### Computed bulk modulus, maximum zone-centre phonon frequency without LO shift and Young's modulus for crystals that contain iron

The table below has 9 crystals that contain iron in it. The columns are bulk modulus, maximum zone-centre phonon frequency without LO shift and Young's modulus. None of it is measured. It all comes from EAM runs in LAMMPS.

\begin{tabular}{lrrrr}
\hline
crystal & structure & bulk modulus (GPa) & max. phonon at Γ, no LO shift (cm⁻¹) & Young's modulus (GPa) \\
\hline
Fe5Mo3 & Im-3m & 202.4 & 300 & 233 \\
Fe4Co3Ni & Cmmm & 172.0 & 295 & 164 \\
FeNi2Pt & Cmmm & 194.7 & 292 & 156 \\
Fe2Co3Ni2Pd & Pmm2 & 156.8 & 295 & 139 \\
FeCo2Pt & C2/m & 183.6 & 285 & 136 \\
Fe2CoPd2 & I4mm & 179.8 & 279 & 131 \\
Fe4Ni3Pt & Cmmm & 157.4 & 290 & 131 \\
Fe3Cu5 & Pmm2 & 136.0 & 279 & 105 \\
Fe3Cu5 & P4mm & 130.1 & 277 & 103 \\
\hline
\end{tabular}

The Young's modulus runs from 103 GPa for Fe3Cu5 (P4mm) up to 233 GPa for Fe5Mo3. Now compare the Young's modulus with the maximum zone-centre phonon frequency without LO shift. A higher Young's modulus mostly comes with a higher maximum zone-centre phonon frequency without LO shift. But look at FeNi2Pt and Fe2Co3Ni2Pd. FeNi2Pt has the higher Young's modulus, 156 GPa against 139 GPa. Yet its maximum zone-centre phonon frequency without LO shift is lower: 292 cm⁻¹ against 295 cm⁻¹.